# The Poisson's ratio, maximum zone-centre phonon frequency without LO shift and elastic constant C13 of crystals that contain germanium

Using MACE and MACE-MPA-0, we obtained the Poisson's ratio, maximum zone-centre phonon frequency without LO shift and elastic constant C13 of 14 crystals that contain germanium, listed in the table that follows. The mean atomic mass needs no calculation beyond the formula of each crystal.

| crystal | structure | Poisson's ratio | mean atomic mass (u) | max. phonon at Γ, no LO shift (cm⁻¹) | C13 (GPa) |
|---|---|---|---|---|---|
| Cd4SiGeO8 | I-4 | 0.414 | 48 | 806.61 | 71.4 |
| Ge2Sn5Pb3 | R3m | 0.378 | 136 | 179.65 | 26.2 |
| Pd3Ir3Si2Ge | P-6 | 0.357 | 114 | 361.03 | 179.3 |
| Pt2SiGe | P4mm | 0.352 | 123 | 304.60 | 125.4 |
| Si5Ge2PbC4 | R3 | 0.327 | 45 | 572.08 | 66.5 |
| ZrHfGe2O8 | I-4m2 | 0.325 | 45 | 850.51 | 137.7 |
| Si4Ge2PbC3 | P3m1 | 0.315 | 50 | 795.94 | 32.4 |
| ZrTiGe | I4/mmm | 0.291 | 71 | 234.83 | 85.4 |
| HfAl2GeO6 | P4/mmm | 0.287 | 40 | 848.67 | 132.4 |
| Ge2SnC3 | P3m1 | 0.286 | 50 | 867.98 | 67.6 |
| AlCo4Ge3 | R3 | 0.275 | 60 | 356.71 | 101.6 |
| Ge11C | P3m1 | 0.273 | 68 | 462.16 | 35.3 |
| GeC | wurtzite | 0.244 | 42 | 676.83 | 68.8 |
| Ru4Si3Ge | R3 | 0.240 | 70 | 416.13 | 73.4 |

At the top end of the elastic constant C13 values sits Pd3Ir3Si2Ge with 179.3 GPa. At the bottom end is Ge2Sn5Pb3 with 26.2 GPa. In this table, the elastic constant C13 shows no clear dependence on the Poisson's ratio. Of the crystals listed, 3 contain lead. Their elastic constant C13 averages 41.7 GPa, against 98.0 GPa for the remaining ones.